Using PBEsol in VASP, we calculated the degree of spin polarisation near the Fermi level and volume per atom of 18 crystals that contain lithium, and the results are listed below. Keep in mind that a calculation like this cannot show whether each crystal can be made. Some are known only on paper.

| crystal | degree of spin polarisation (%) | volume per atom (Å³) |
|---|---|---|
| LiAlCo2O4 (C2/m) | 100.0 | 8.42 |
| Li2HfVO4 (P4/mmm) | 45.7 | 9.14 |
| Na2LiMnF6 (Fm-3m) | 100.0 | 11.54 |
| LiVNCl (P-6m2) | 28.4 | 11.71 |
| KLiVF6 (F-43m) | 100.0 | 13.26 |
| Rb2LiMnF6 (Fm-3m) | 100.0 | 13.60 |
| Li2MgMnPd4 (R-3m) | 4.0 | 13.88 |
| LiFeS2 (I4_1/amd) | 66.1 | 14.27 |
| LiTlCo2 (P6_3/mmc) | 60.4 | 14.30 |
| LiRu3Si2 (P6/mmm) | 4.5 | 15.34 |
| LiDyPd4 (F-43m) | 81.7 | 17.18 |
| Li6CoSb2 (P-62m) | 48.2 | 17.38 |
| LiLaVAs2 (Pmmm) | 22.6 | 19.04 |
| LiTbSi (half-Heusler) | 95.7 | 19.32 |
| KLiCrCl6 (F-43m) | 98.0 | 22.94 |
| LiTbIn (half-Heusler) | 74.7 | 24.05 |
| LiFeAgTe2 (C2/m) | 68.4 | 25.12 |
| LiCeBi (half-Heusler) | 79.4 | 25.22 |

A similar volume per atom does not guarantee a similar degree of spin polarisation near the Fermi level. For LiLaVAs2 the values are 19.04 Å³ and 22.6 %, for LiTbSi they are 19.32 Å³ and 95.7 %. No clear pattern connects volume per atom with degree of spin polarisation near the Fermi level across the table. The 3 crystals that contain fluorine have a mean degree of spin polarisation near the Fermi level of 100.0 %. The rest average 58.5 %.